Calculated band gaps for crystals that contain aluminium

I ran PBE calculations in SIESTA for 9 crystals that contain aluminium, and the table gives the resulting band gaps. The geometries came from an earlier relaxation with PBEsol. The mean atomic mass was derived from the formula rather than from the runs.

```
crystal             mean atomic mass (u)  band gap (eV)
CaLiAlAu (F-43m)                      68          0.000
Y2AlGaNi8 (Cmmm)                      62          0.000
Al5InAs6 (Cm)                         58          1.524
Al6Co2RhRu3 (P2/m)                    57          0.000
Al6SbAs5 (P31m)                       55          1.495
AlIn3N4 (Pm-3m)                       53          0.651
Al2AsP (Ima2)                         40          1.244
Y2Al3N5 (R-3m)                        33          0.547
Mg10AlAs (Amm2)                       29          0.000
```

- With almost equal mean atomic mass, 58 u for Al5InAs6 and 57 u for Al6Co2RhRu3, the two still differed clearly in band gap, 1.524 eV against 0.000 eV.
- Plotting the band gap against the mean atomic mass for these crystals gave no clear pattern.
- Taking only the 4 crystals that contain arsenic, I got a mean band gap of 1.066 eV. The others gave a mean of 0.240 eV.